The densities of states near the Fermi level of 10 crystals of space group I4/mmm that contain carbon were computed at the r2SCAN level with VASP 6.6.1. The table below gives the results. The calculations used structures relaxed beforehand with PBE. Mean atomic masses were taken from the chemical formulas, not from the calculations.

```
crystal     DOS within 0.2 eV of the Fermi level (states/eV per atom)  mean atomic mass (u)
LaPt2B2C                                                        0.350                 93.78
NbW4C5                                                          0.452                 88.83
Ta2NbMo2C5                                                      0.385                 70.68
Hf2NbMo2C5                                                      0.375                 70.18
LaRh2B2C                                                        0.344                 63.06
Nb4CN2                                                          0.439                 58.81
ScFe5Sn2C2                                                      0.650                 58.56
LuNi2B2C                                                        0.490                 54.33
NbV2Mo2C5                                                       0.508                 44.67
YNi2B2C                                                         0.462                 39.99
```

The density of states near the Fermi level was highest for ScFe5Sn2C2, with 0.650 states/eV per atom, and lowest for LaRh2B2C, with 0.344 states/eV per atom. Crystals with a higher density of states near the Fermi level mostly had a lower mean atomic mass. NbW4C5 (density of states near the Fermi level 0.452 states/eV per atom, mean atomic mass 88.83 u) and LaRh2B2C (density of states near the Fermi level 0.344 states/eV per atom, mean atomic mass 63.06 u) did not fit: the crystal with the higher density of states near the Fermi level had the higher mean atomic mass. LaPt2B2C and LaRh2B2C had nearly the same density of states near the Fermi level (0.350 states/eV per atom and 0.344 states/eV per atom) but clearly different mean atomic masses (93.78 u and 63.06 u).